Calculated density and mean nearest-neighbour distance of crystals of space group Amm2

For 17 crystals of space group Amm2, the density and mean nearest-neighbour distance were calculated in MACE at the MACE-MPA-0 level and are listed below.

```
crystal	density (g/cm³)	mean nearest-neighbour distance (Å)
Li8GeSnO8	3.266	1.920
Ca4Mg7Zn	2.007	3.182
ZrW2MoN2	12.085	2.087
Sc2SiGe	4.247	2.647
BaSrHf2O6	7.769	2.213
Zr3Ru2MoSi3	7.430	2.586
In3Pt3BC	8.888	2.354
Zn3CdS4	4.190	2.383
Al5Rh	4.374	2.676
Pd3Pt2RuSi3	11.445	2.435
YZrPt2	11.320	2.839
Zn3AlPt3Sn	12.177	2.611
Mg14ZrSn	2.530	3.083
KHf2FeO6	6.454	2.083
Ga12CoIr3	8.770	2.422
Fe7Co5NiPt	9.198	2.463
Ba2ZrTiO6	5.793	2.144
```

In this set, knowing the mean nearest-neighbour distance of a crystal says little about its density. The largest mean nearest-neighbour distance in the table belongs to Ca4Mg7Zn (3.182 Å), the smallest to Li8GeSnO8 (1.920 Å). For ZrW2MoN2 and KHf2FeO6, mean nearest-neighbour distance is almost identical at 2.087 Å and 2.083 Å, whereas density differs clearly, at 12.085 g/cm³ and 6.454 g/cm³.